This report covers 9 crystals of space group I4/mmm that contain germanium. For each of them I calculated the lattice parameter a and density with LDA in SIESTA, and the table gives the values.

| crystal | a (Å) | density (g/cm³) |
|---|---|---|
| Ge3SeS2 | 3.8429 | 4.988 |
| Ge3TeS2 | 3.9366 | 5.306 |
| CaCo2Ge2 | 3.8796 | 6.601 |
| SrCu2Ge2 | 4.1576 | 6.847 |
| SrNi2Ge2 | 4.0707 | 6.977 |
| SrCo2Ge2 | 3.9463 | 7.095 |
| SrPd2Ge2 | 4.3445 | 7.766 |
| YCo2Ge2 | 3.8833 | 7.803 |
| WGe2 | 3.2912 | 12.319 |

SrPd2Ge2 comes out with the largest lattice parameter a in the table, 4.3445 Å, while the smallest lattice parameter a, 3.2912 Å, belongs to WGe2. Knowing the lattice parameter a of a crystal here tells me little about its density. Averaged over the 4 crystals that contain strontium, the lattice parameter a is 4.1298 Å. For the rest it is 3.7667 Å.